**Films that contain molybdenum: density of states near the Fermi level and work function**

Here we look at 9 films that contain molybdenum. For each one, the density of states near the Fermi level and work function were calculated with PBE, using VASP 6.6.1.

```
crystal          crystal structure                     film  DOS within 0.2 eV of the Fermi level (states/eV per atom)  work function (eV)
HfMoN2(11-20)                P-6m2                    5.5 Å                                                      0.255                3.52
W2Mo(110)                     C2/m                    9.0 Å                                                      0.816                3.97
HfMoCN(11-20)                 P3m1                    9.0 Å                                                      0.581                4.02
Ta7Mo2B6(100)                    –   9 Å, Mo at the surface                                                      0.594                4.39
MoC(10-10)               NiAs type                    7.6 Å                                                      0.411                4.53
Mo5Ge2C3(11-20)                  –   7 Å, Ge at the surface                                                      0.635                4.63
Ta2ReW2Mo(010)                   –  14 Å, Re at the surface                                                      0.587                4.66
TiRe2Mo(110)               Heusler                    6.6 Å                                                      1.146                4.71
MoP2(010)                   Cmc2_1                   11.2 Å                                                      0.263                4.78
```

The largest work function in this table is that of MoP2(010), 4.78 eV, while the smallest is that of HfMoN2(11-20), 3.52 eV. In this table, the density of states near the Fermi level and the work function show no clear relation to each other.